Calculated mean nearest-neighbour distance and band gap of crystals that contain oxygen

Each row of the table is one of 11 crystals that contain oxygen. The columns give the mean nearest-neighbour distance and band gap. All entries were obtained with SCAN in VASP 6.6.1.

| crystal | structure | mean nearest-neighbour distance (Å) | band gap (eV) |
|---|---|---|---|
| LiScO2 | I4_1/amd | 2.101 | 4.5 |
| LaYO3 | P2/m | 2.310 | 4.2 |
| KHf2BiO6 | Pmm2 | 2.127 | 3.7 |
| Ba2ScNbO6 | Fm-3m | 2.206 | 3.1 |
| In2O3 | R-3c | 2.129 | 1.7 |
| SnO2 | Pa-3 | 2.084 | 1.5 |
| Sr2TiRuO6 | I4/m | 2.097 | 0.0 |
| TaO | Pm-3m | 2.098 | 0.0 |
| Ta3RuO8 | Cmmm | 1.994 | 0.0 |
| Ta2NbMoO8 | P-1 | 2.011 | 0.0 |
| TaMoO4 | P2_1/c | 1.981 | 0.0 |

Compare LiScO2 with Sr2TiRuO6. Their mean nearest-neighbour distances nearly match, 2.101 Å against 2.097 Å. Their band gaps, 4.5 eV and 0.0 eV, are clearly apart. Crystals with a larger mean nearest-neighbour distance mostly have a larger band gap as well. Compare Ba2ScNbO6 with LiScO2. Ba2ScNbO6 has the larger mean nearest-neighbour distance of the two, 2.206 Å against 2.101 Å. Its band gap is still smaller, 3.1 eV against 4.5 eV. This pair is an exception. Split the table into the 4 crystals that contain tantalum and the others. The mean band gap is 0.0 eV in the first group. It is 2.7 eV in the second.